Collected below are 10 crystals that contain tantalum and their density and mean nearest-neighbour distance, each value the result of an MS0 calculation in VASP.

| crystal | density (g/cm³) | mean nearest-neighbour distance (Å) |
|---|---|---|
| CaTaNO2 (P4mm) | 6.53 | 2.0203 |
| TaMo3 (Fm-3m) | 12.19 | 2.7473 |
| KTaO3 (cubic perovskite) | 6.97 | 2.1637 |
| TaWN2 (P-6) | 14.66 | 2.0579 |
| TaVN2 (P-6) | 10.30 | 1.9870 |
| TaCo3 (Cu3Au type) | 12.90 | 2.5343 |
| Ta6As5P (P-62m) | 12.32 | 2.5685 |
| TaAl5Pt2 (I4/mmm) | 9.76 | 2.6772 |
| TaNiSi4 (R-3m) | 6.66 | 2.3549 |
| TaMoN2 (P-6) | 11.43 | 2.0604 |

TaMo3 tops the list for mean nearest-neighbour distance with 2.7473 Å, while TaVN2 comes last with 1.9870 Å. Knowing the mean nearest-neighbour distance of a crystal here says little about its density.